**Computed density of states near the Fermi level and maximum atomic spin moment for films with (10-10) faces**

Calculated with PBEsol in GPAW, the density of states near the Fermi level and maximum atomic spin moment of 12 films with (10-10) faces are collected in the table below. Structures used here come from an earlier relaxation with PBE.

| crystal | crystal structure | film | DOS within 0.2 eV of the Fermi level (states/eV per atom) | max. spin moment of an atom (μB) |
|---|---|---|---|---|
| MnBi(10-10) | NiAs type | 3.7 Å | 0.50 | 3.58 |
| Mn3Bi2P(10-10) | – | 11 Å, P at the surface | 0.51 | 3.55 |
| MnSb(10-10) | NiAs type | 14.2 Å | 0.58 | 3.37 |
| Nb3Mn3Bi2As4(10-10) | – | 9 Å, Bi at the surface | 0.78 | 3.34 |
| NbMnAs2(10-10) | – | 9 Å, As at the surface | 0.76 | 3.27 |
| Nb3Mn3Sn2As4(10-10) | – | 9 Å, Sn at the surface | 0.86 | 3.23 |
| FePt(10-10) | R-3m | 6.3 Å | 1.00 | 3.06 |
| Co(10-10) | hcp | 10.8 Å | 0.95 | 1.79 |
| Co4Rh(10-10) | – | 11 Å, Rh at the surface | 1.02 | 1.78 |
| CoCu(10-10) | NiAs type | 6.5 Å | 1.06 | 1.66 |
| AlCo(10-10) | R-3m | 5.5 Å | 0.91 | 1.38 |
| Ta4V2C3(10-10) | – | 8 Å, V at the surface | 0.72 | 1.19 |

The maximum atomic spin moment ranges from 1.19 μB for Ta4V2C3(10-10) to 3.58 μB for MnBi(10-10). Taken over the whole table, a smaller maximum atomic spin moment is mostly found together with a higher density of states near the Fermi level. With a density of states near the Fermi level of 1.00 states/eV per atom, FePt(10-10) exceeds Ta4V2C3(10-10) (0.72 states/eV per atom) in this respect, yet the maximum atomic spin moment of FePt(10-10), 3.06 μB, is larger than that of Ta4V2C3(10-10), 1.19 μB. The 6 crystals that contain manganese have a mean maximum atomic spin moment of 3.39 μB, the others one of 1.81 μB.